Sheets that contain cadmium: minimum direct gap, electron affinity and ionisation energy

The table below gives the minimum direct gap, electron affinity and ionisation energy of 9 sheets that contain cadmium. I calculated all values with HSE06 in VASP. The structures used here had previously been relaxed with PBE+D3(BJ).

| crystal | form | minimum direct gap (eV) | electron affinity (eV) | ionisation energy (eV) |
|---|---|---|---|---|
| Cd2AsI | single layer | 1.07 | 3.5 | 4.58 |
| CdPbI4 | single layer | 3.44 | 3.5 | 6.66 |
| ZnCdP2S6 | 2 layers | 3.61 | 3.6 | 6.81 |
| CdI2 | 2 layers | 3.51 | 3.6 | 6.93 |
| CdBr2 | 2 layers | 4.28 | 3.8 | 8.03 |
| MgCdBr2Cl2 | single layer | 4.99 | 3.2 | 8.12 |
| MgCdCl4 | single layer | 5.73 | 3.2 | 8.87 |
| CdCl2 | parallel, Cl over Cd | 5.18 | 3.8 | 8.94 |
| CdF2 | parallel, F over F | 5.65 | 4.7 | 10.37 |

Among these crystals, the minimum direct gap reaches its maximum of 5.73 eV for MgCdCl4 and its minimum of 1.07 eV for Cd2AsI. Where one crystal has a larger minimum direct gap than another, its ionisation energy is in most cases higher too. The tendency does not hold for ZnCdP2S6 and CdI2. The minimum direct gap is 3.61 eV for ZnCdP2S6 and 3.51 eV for CdI2, so it is larger for ZnCdP2S6, whereas the ionisation energy of ZnCdP2S6 (6.81 eV) is lower than that of CdI2 (6.93 eV). Of the crystals in the table, 3 contain iodine. Their mean minimum direct gap is 2.67 eV, compared with 4.91 eV for the remaining ones.